Computed band gap, elastic constant C12 and lattice parameter c for crystals with the rutile structure

Calculated values of band gap, elastic constant C12 and lattice parameter c for 9 crystals with the rutile structure are collected in the table. The calculations used PBEsol in Quantum ESPRESSO.

```
crystal  band gap (eV)  C12 (GPa)  c (Å)
CdF2              2.70       77.4  3.512
HgH2              1.63       13.5  3.336
OsO2              0.00      296.9  3.183
IrO2              0.00      280.7  3.157
ZnF2              3.44      100.0  3.133
RuO2              0.00      271.0  3.093
MgH2              3.47       41.3  3.007
WO2               0.00      351.5  2.678
BeH2              3.29       59.5  2.302
```

With 351.5 GPa, WO2 has the highest elastic constant C12 in the table, while HgH2 has the lowest, 13.5 GPa. Crystals with a larger band gap mostly have a lower elastic constant C12, though not without exceptions.

Against the trend, the elastic constant C12 of ZnF2 (100.0 GPa) is higher than that of HgH2 (13.5 GPa), even though the band gap of ZnF2 is larger, 3.44 eV against 1.63 eV. On average, the elastic constant C12 is 300.0 GPa for the 4 crystals that contain oxygen and 58.3 GPa for the others.